### Crystals that contain phosphorus compared by longitudinal speed of sound and Young's modulus

For 8 crystals that contain phosphorus, the table gives the longitudinal speed of sound and Young's modulus that PBEsol calculations in the unnamed code yield.

| crystal | longitudinal speed of sound (km/s) | Young's modulus (GPa) |
|---|---|---|
| AlB3As2P2 (Fmm2) | 8.1 | 227.50 |
| AlGa3PN3 (Cm) | 7.2 | 204.82 |
| TaNbP2 (Pc) | 6.4 | 303.30 |
| Ga2AsP (I-42d) | 5.4 | 119.32 |
| Sr3BPO3 (P6_3/mmc) | 5.4 | 98.55 |
| LaScP (I4/mmm) | 4.7 | 79.20 |
| Ga6Sb5P (Pmm2) | 4.2 | 80.56 |
| Cs2AuPCl6 (P4/mmm) | 3.4 | 37.68 |

Of all entries, AlB3As2P2 has the highest longitudinal speed of sound, at 8.1 km/s, and Cs2AuPCl6 the lowest longitudinal speed of sound, at 3.4 km/s. In most cases, a crystal with a higher Young's modulus also shows a higher longitudinal speed of sound. TaNbP2 runs against this tendency: its Young's modulus is higher than that of AlB3As2P2 (303.30 GPa against 227.50 GPa), yet its longitudinal speed of sound is lower (6.4 km/s against 8.1 km/s).